# Computed Poisson's ratio, estimated Vickers hardness and mean nearest-neighbour distance across crystals of space group Cm that contain carbon

Below are the Poisson's ratio, estimated Vickers hardness and mean nearest-neighbour distance for 16 crystals of space group Cm that contain carbon, calculated with PET-OMAD-S as implemented in UPET 0.3.1.

```
crystal     Poisson's ratio  estimated Vickers hardness (GPa)  mean nearest-neighbour distance (Å)
Si4SnC5                0.20                              21.8                               1.9060
Si8SnC3                0.24                              11.7                               1.9393
Si4GeSnC4              0.22                              16.1                               1.9591
Ge5SnC6                0.20                              18.8                               1.9834
Si4GeSn2C5             0.23                              14.9                               1.9931
Si7GeC2                0.25                              10.3                               2.0112
Si2Ge3C                0.26                               6.7                               2.1188
Si2Ge2C                0.24                              10.0                               2.1273
Ge11C3                 0.25                               8.7                               2.1286
Si9C                   0.25                               9.0                               2.1744
Si7Ge2C                0.25                               8.7                               2.1836
Si3Ge7C2               0.26                               7.8                               2.1876
Si10GeC                0.25                               8.5                               2.2049
Si9GeSnC               0.27                               7.3                               2.2337
Ge7Sn3C2               0.29                               5.2                               2.2799
Ge11C                  0.25                               6.4                               2.2943
```

Of all the entries, Si4SnC5 shows the highest estimated Vickers hardness (21.8 GPa) and Ge7Sn3C2 the lowest (5.2 GPa). As a rough rule in this table, the Poisson's ratio is lower for crystals whose estimated Vickers hardness is higher, although not every pair follows it. One pair that goes against the trend is Si3Ge7C2 and Ge11C. The estimated Vickers hardness is 7.8 GPa for Si3Ge7C2 and 6.4 GPa for Ge11C, while the Poisson's ratio is 0.26 and 0.25, so the Poisson's ratio of Si3Ge7C2 is higher despite its higher estimated Vickers hardness.